# Maximum gap near the Fermi level and maximum atomic spin moment of point defects in crystals that contain oxygen

The table below lists 13 point defects in crystals that contain oxygen with their maximum gap near the Fermi level and maximum atomic spin moment. All values were calculated with DD-RSH-CAM in the unnamed plane-wave code. The atomic positions and cell shapes were relaxed with r2SCAN first.

```
crystal  crystal structure                        defect  max. gap near the Fermi level (eV)  max. spin moment of an atom (μB)
Bi2SeO2             I4/mmm                      3.85% Ru                               1.267                              3.55
SrSiO3                C2/c    Ga-doped, cell of 30 atoms                               4.315                              0.79
Al2O3                 C2/m    Cd-doped, cell of 40 atoms                               4.393                              0.76
GeO2                rutile    Li-doped, cell of 24 atoms                               1.783                              0.63
CaGa2O4             spinel  Ga vacancy, cell of 27 atoms                               1.841                              0.61
ScNbO4                P2/c    Ca-doped, cell of 24 atoms                               4.195                              0.48
ScTaO4                P2/c    Hf-doped, cell of 24 atoms                               5.258                              0.45
TiO2              I4_1/amd    La-doped, cell of 30 atoms                               2.570                              0.30
LaGaO3                R-3c    Pb-doped, cell of 40 atoms                               2.806                              0.23
ZrSiO4            I4_1/amd    Ga-doped, cell of 36 atoms                               6.823                              0.16
HfNb3O6                R-3     Y-doped, cell of 40 atoms                               1.404                              0.15
Ta2O5                 Pmmn                      12.5% Sn                               3.235                              0.09
BaO2                I4/mmm     B-doped, cell of 24 atoms                               3.322                              0.08
```

In this table, the maximum gap near the Fermi level and the maximum atomic spin moment show no clear relation. The maximum atomic spin moment is largest for Bi2SeO2 with 3.85% Ru (3.55 μB) and smallest for B-doped BaO2 (0.08 μB).